Below you will find 14 crystals that contain potassium. Their band gap, mean nearest-neighbour distance and density were calculated with PBE, and CP2K 2026.2 was the program used. Keep in mind that the mean atomic mass needs no calculation of this kind, since the formula already fixes it.

```
crystal,band gap (eV),mean nearest-neighbour distance (Å),density (g/cm³),mean atomic mass (u)
K2TiF6 (P-3m1),4.8,2.11,2.8,26.7
KIO3 (R3m),2.1,2.09,3.8,42.8
K6NbPSe8 (R3),1.7,2.71,3.1,61.9
K4NbVAg2S8 (F222),1.4,2.56,2.8,48.3
K4ZnP2 (R-3m),0.9,2.86,1.9,40.5
KZrCuS3 (Cmcm),0.6,2.51,3.6,48.3
KSrIn3P4 (P-43m),0.3,2.80,3.6,66.1
K2LaAlTe4 (C2/m),0.3,3.12,4.4,94.3
KLiNb2Se6 (R32),0.0,2.63,4.7,70.6
KYPt2As2 (Pmm2),0.0,2.70,8.2,111.3
KAgPbN2 (P-4m2),0.0,2.52,5.4,76.4
K2Ba3Ca3 (R3m),0.0,4.10,2.2,76.3
CsK3Cd4Sb4 (P2/m),0.0,3.17,4.3,98.9
KNaPb7 (P3m1),0.0,3.43,7.7,168.1
```

Looking down the column, KYPt2As2 has the highest density in the table (8.2 g/cm³), while K4ZnP2 has the lowest (1.9 g/cm³). One trend stands out: when the mean atomic mass is higher, the density is in most cases higher too. Looking closely, K2Ba3Ca3 and KIO3 do not fit the pattern. The mean atomic mass is 76.3 u for K2Ba3Ca3 and 42.8 u for KIO3, while the density is 2.2 g/cm³ for K2Ba3Ca3 and 3.8 g/cm³ for KIO3, so the density of K2Ba3Ca3 is lower. Although the atoms of K2Ba3Ca3 are heavier than those of KIO3, they take up more room (56.383 Å³ against 18.795 Å³ per atom). Density is mean atomic mass over volume per atom, and here the larger volume outweighs the larger mass, so K2Ba3Ca3 is less dense.

Keep in mind that PBE usually gives band gaps smaller than the measured values.